Below are 13 gallium-doped crystals that contain silicon with their substitution energy, distance to the site's neighbours, density of states near the Fermi level and change in volume per atom, each calculated in GPAW using PBEsol.

| crystal | crystal structure | defect | substitution energy (eV) | mean distance to neighbours (Å) | DOS within 0.4 eV of the Fermi level (states/eV per atom) | change in volume (%) |
|---|---|---|---|---|---|---|
| Si7Ge | R3 | Ga-doped, cell of 32 atoms | 0.18 | 2.44 | 0.14 | 0.00 |
| Si2GeC | Pmm2 | Ga-doped, cell of 32 atoms | −0.31 | 2.43 | 0.21 | −0.74 |
| TaWSi2Ge2 | Amm2 | Ga-doped, cell of 36 atoms | 0.22 | 2.70 | 0.28 | 0.10 |
| SiGe3Sn2 | P3m1 | Ga-doped, cell of 24 atoms | −0.10 | 2.45 | 0.15 | −1.95 |
| NiSiAs | half-Heusler | Ga-doped, cell of 24 atoms | −0.37 | 2.50 | 0.53 | 0.30 |
| SiGe2Sn | R3m | Ga-doped, cell of 28 atoms | −0.14 | 2.44 | 0.12 | −1.80 |
| YSi2 | P6/mmm | Ga-doped, cell of 24 atoms | −0.16 | 2.41 | 0.51 | 0.53 |
| Ti10Si3Ge3 | P-62m | Ga-doped, cell of 32 atoms | 0.91 | 2.74 | 0.71 | 0.53 |
| Mo3Si | Pm-3n | Ga-doped, cell of 32 atoms | 0.60 | 2.74 | 0.48 | 0.40 |
| NiSi2 | fluorite | Ga-doped, cell of 24 atoms | −0.12 | 2.39 | 0.26 | 0.26 |
| NbSi2 | I4/mmm | Ga-doped, cell of 27 atoms | 0.97 | 2.72 | 0.38 | 0.74 |
| SrAlSi | P-6m2 | Ga-doped, cell of 24 atoms | 0.05 | 2.46 | 0.39 | 1.07 |
| Si3Ge2SnC2 | R3m | Ga-doped, cell of 32 atoms | −0.78 | 2.09 | 0.14 | −1.84 |

Sorting by density of states near the Fermi level roughly sorts by change in volume per atom too: the higher the density of states near the Fermi level, the larger the change in volume per atom, on the whole. Exceptions exist, among them Ga-doped NiSiAs and Ga-doped NbSi2. The density of states near the Fermi level of Ga-doped NiSiAs is higher (0.53 states/eV per atom versus 0.38 states/eV per atom), while its change in volume per atom is smaller (0.30 % versus 0.74 %). The mean change in volume per atom is −1.86 % for the 3 crystals that contain tin and 0.32 % for all others.

These are neutral defects. Their energies count atoms as exchanged with the pure elements.